**Tabulated mean nearest-neighbour distances of crystals of four elements**

The following table contains calculated values of the mean nearest-neighbour distances for 15 crystals of four elements. The calculations were performed in the unnamed code with PBEsol. It should be kept in mind that the mean atomic mass follows from the composition and was not calculated.

```
crystal                mean nearest-neighbour distance (Å)  mean atomic mass (u)
ZnSiSbAs (I2_12_12_1)                                2.459                 72.54
TaNb2CN2 (Amm2)                                      2.219                 67.80
Ca2Ti2SO5 (Fmm2)                                     1.977                 28.79
Si3Ge2SnN8 (Cc)                                      1.771                 32.88
HfWMoN3 (Imm2)                                       1.997                 83.38
Ba2ScRuO6 (Fm-3m)                                    2.148                 51.67
InAgSO (P2/m)                                        2.272                 67.69
Al6NiCuPt2 (P3m1)                                    2.465                 67.43
ZrSi3Ge2N8 (Cc)                                      1.775                 30.91
AlInAsP (P3m1)                                       2.472                 61.92
ScAlIn2O6 (C2/m)                                     1.959                 39.76
K2TaNbO6 (P4/mmm)                                    2.157                 44.80
Ca2Ti2S3O3 (Fmm2)                                    2.113                 32.01
InGaZnO4 (R3m)                                       1.982                 44.85
Sr2ZrSnO6 (Pmm2)                                     2.203                 48.12
```

At 2.472 Å, the mean nearest-neighbour distance of AlInAsP is the largest in this set. That of Si3Ge2SnN8, at 1.771 Å, is the smallest. In general, crystals with a larger mean nearest-neighbour distance also have a higher mean atomic mass, although the relation is not strict. This does not hold for AlInAsP and HfWMoN3. The mean nearest-neighbour distance is 2.472 Å for AlInAsP and 1.997 Å for HfWMoN3, whereas the mean atomic mass is 61.92 u for AlInAsP and 83.38 u for HfWMoN3, so that the mean atomic mass of AlInAsP is lower. Despite closely similar values of mean nearest-neighbour distance (1.997 Å for HfWMoN3, 1.982 Å for InGaZnO4), the mean atomic mass is 83.38 u for HfWMoN3 and 44.85 u for InGaZnO4.